Using r2SCAN in VASP, the outward shift of the neighbours, maximum shift of a host atom, maximum gap near the Fermi level and defect formation energy were calculated for 8 point defects in crystals that contain nitrogen, and the results are tabulated below.

| crystal | crystal structure | defect | mean outward shift of neighbours (Å) | max. shift of a host atom (Å) | max. gap near the Fermi level (eV) | defect formation energy (eV) |
|---|---|---|---|---|---|---|
| GaInN2 | R3m | In-on-Ga antisite, cell of 28 atoms | 0.162 | 0.16 | 0.503 | 0.83 |
| Sc3AlN4 | C2/m | N vacancy (next to 1 Al and 5 Sc), cell of 31 atoms | 0.075 | 0.12 | 0.548 | 4.10 |
| YSc2N3 | P2/m | Y-on-Sc antisite (site 1 of 3), cell of 24 atoms | 0.060 | 0.07 | 0.393 | 0.39 |
| Ga2B3N5 | Cm | Ga vacancy (site 2 of 2), cell of 29 atoms | 0.046 | 0.17 | 2.374 | 4.85 |
| AlBN2 | R3m | B-on-Al antisite, cell of 52 atoms | −0.191 | 0.19 | 3.817 | 0.27 |
| Ga3In2N5 | R3m | Ga-on-In antisite (site 2 of 2), cell of 30 atoms | −0.156 | 0.21 | 0.664 | −1.45 |
| Sc4InN5 | R-3m | N vacancy (site 1 of 3), cell of 29 atoms | 0.097 | 0.10 | 0.641 | 4.18 |
| Y2Sc3InN6 | C2/m | In-on-Y antisite, cell of 24 atoms | −0.004 | 0.06 | 1.378 | 4.11 |

The outward shift of the neighbours and the maximum gap near the Fermi level broadly run in opposite directions: crystals with a larger outward shift of the neighbours generally have a smaller maximum gap near the Fermi level. For the Ga vacancy in Ga2B3N5 and the Ga-on-In antisite in Ga3In2N5 the order is different: the Ga vacancy in Ga2B3N5 has the larger outward shift of the neighbours (0.046 Å versus −0.156 Å), while its maximum gap near the Fermi level (2.374 eV) is larger than that of the Ga-on-In antisite in Ga3In2N5 (0.664 eV). The N vacancy in Sc4InN5 and the Y-on-Sc antisite in YSc2N3 also run against the tendency. The outward shift of the neighbours of the N vacancy in Sc4InN5 is larger (0.097 Å versus 0.060 Å), but its maximum gap near the Fermi level is larger than that of the Y-on-Sc antisite in YSc2N3 (0.641 eV versus 0.393 eV). All defects are neutral. Their energies refer to atoms exchanged with the pure elements.